Crystals that contain gallium, calculated transverse speed of sound and band gap

The following transverse speed of sound and band gap of 6 crystals that contain gallium come from calculations I ran in GPAW with r2SCAN.

| crystal | structure | transverse speed of sound (km/s) | band gap (eV) |
|---|---|---|---|
| GaRu3 | Cu3Au type | 2.1 | 0.0 |
| AlGa3Sb4 | P-43m | 2.6 | 0.7 |
| AlGaSbAs | Pmm2 | 2.9 | 0.5 |
| LiGa3 | Cu3Au type | 2.1 | 0.0 |
| AlGa2InAsP3 | Pm | 3.3 | 1.4 |
| GaAgHg2Se2S2 | Fmm2 | 1.5 | 0.3 |

On the whole, the transverse speed of sound rises with the band gap, though not for every pair. The tendency does not hold for GaAgHg2Se2S2 and GaRu3. Although GaAgHg2Se2S2 has the larger band gap, 0.3 eV compared with 0.0 eV, its transverse speed of sound of 1.5 km/s is lower than the 2.1 km/s of GaRu3. Among the 3 entries that contain aluminium, the transverse speed of sound averages 2.9 km/s. The remaining crystals average 1.9 km/s.